Data on densities of states near the Fermi level for crystals that contain gold

Calculations with MS2 in GPAW supplied the densities of states near the Fermi level shown here for 8 crystals that contain gold. Structures used here were relaxed beforehand with PBE. Only the formula is needed for the mean atomic mass, so it is not a result of the calculations.

| crystal | structure | DOS within 0.2 eV of the Fermi level (states/eV per atom) | mean atomic mass (u) |
|---|---|---|---|
| Au3Bi | Pmmn | 0.438 | 200 |
| CuAuSb2 | P-3m1 | 0.434 | 126 |
| CuAuSn2 | P-3m1 | 0.334 | 124 |
| In2NiCu2Au | P-6m2 | 0.325 | 102 |
| CdAu3 | Cu3Au type | 0.316 | 176 |
| Ga2AuPd | Heusler | 0.289 | 111 |
| LiGa2Au | Heusler | 0.279 | 86 |
| GaAuTeS | R3m | 0.113 | 107 |

Values of density of states near the Fermi level range from 0.113 states/eV per atom for GaAuTeS up to 0.438 states/eV per atom for Au3Bi. Mean atomic mass and density of states near the Fermi level tend to rise together here: where the mean atomic mass is higher, the density of states near the Fermi level is usually higher too. Consider CdAu3 and CuAuSn2. Although the mean atomic mass of CdAu3 is higher (176 u against 124 u), its density of states near the Fermi level is lower: 0.316 states/eV per atom against 0.334 states/eV per atom. Splitting the table, the 3 crystals that contain gallium average 0.227 states/eV per atom in density of states near the Fermi level, while the others average 0.369 states/eV per atom.